# Crystals of space group F-43m: volume per atom, electron–phonon coupling constant and Drude plasma energy

All values below are calculated results, not measurements: volume per atom, electron–phonon coupling constant and Drude plasma energy of 14 crystals of space group F-43m, obtained with r2SCAN using the unnamed plane-wave code.

| crystal | volume per atom (Å³) | electron–phonon coupling λ | Drude plasma energy (eV) |
|---|---|---|---|
| TiCu4Ru | 12.47 | 0.435 | 2.5 |
| TiVIrMo | 14.42 | 0.154 | 2.9 |
| ZrZnNi4 | 12.60 | 0.236 | 2.9 |
| ZrInNi4 | 13.46 | 0.427 | 3.1 |
| TiTaIrMo | 15.67 | 0.157 | 3.8 |
| TiAlCuIr | 13.92 | 0.817 | 3.9 |
| AlNiWMo | 14.16 | 0.354 | 4.3 |
| HfTaAl4 | 16.28 | 0.303 | 4.3 |
| AlCu2Ru | 12.55 | 0.161 | 4.8 |
| TiAlIrW | 14.74 | 0.736 | 4.9 |
| GaAgPtRu | 14.90 | 0.432 | 5.2 |
| TaW2Mo | 16.24 | 0.206 | 7.1 |
| TiNbMo2 | 16.19 | 0.661 | 7.5 |
| TaNbW2 | 16.76 | 0.427 | 7.9 |

Of all entries, TaNbW2 has the largest volume per atom, at 16.76 Å³. TiCu4Ru has the smallest, at 12.47 Å³. Crystals with a larger volume per atom tend to have a higher Drude plasma energy as well, though not without exceptions. The tendency breaks for TiVIrMo and AlCu2Ru. Although the volume per atom of TiVIrMo (14.42 Å³) is larger than that of AlCu2Ru (12.55 Å³), the Drude plasma energy of TiVIrMo (2.9 eV) is lower than that of AlCu2Ru (4.8 eV). The 4 crystals that contain tantalum have a mean volume per atom of 16.24 Å³, the rest a mean of 13.94 Å³.